For 15 crystals that contain aluminium, the band gaps were computed at the PW91 level in FLEUR MaX-R8.1 and are listed here. The crystal structures had been relaxed with PBEsol before these calculations. Unlike the other columns, the mean atomic mass followed directly from the formula.

```
crystal            mean atomic mass (u)  band gap (eV)
AlN (NiAs type)                    20.5          4.889
Sc2ZnAl (P4/mmm)                   45.6          0.000
AlAg (P3m1)                        67.4          0.000
Sc4Al3InN8 (P2/m)                  30.5          0.831
AlIrMo2 (P4/mmm)                  102.8          0.000
AlIn2P3 (I-4m2)                    58.3          1.317
Al2CuPt (P2/m)                     78.1          0.000
Al3GaSb4 (P3m1)                    79.7          0.454
AlRh (CsCl type)                   64.9          0.000
GaAlN2 (P-4m2)                     31.2          2.863
TiAl2Ag (P3m1)                     52.4          0.000
LuAlN2 (P4/mmm)                    57.5          0.502
AlN (rock salt)                    20.5          4.636
TiAl2Pt (P3m1)                     74.2          0.000
Al3GaO6 (R3)                       24.7          4.874
```

As a tendency, a larger band gap went with a lower mean atomic mass in this table. The trend did not hold for Al3GaSb4 and Sc2ZnAl: Al3GaSb4 had the larger band gap (0.454 eV, against 0.000 eV for Sc2ZnAl), but its mean atomic mass, 79.7 u, was higher than that of Sc2ZnAl, 45.6 u. AlIn2P3 and TiAl2Ag also went against the trend: AlIn2P3 had the larger band gap (1.317 eV against 0.000 eV), yet its mean atomic mass was higher than that of TiAl2Ag (58.3 u against 52.4 u). Band gaps calculated with PW91 are usually smaller than measured ones.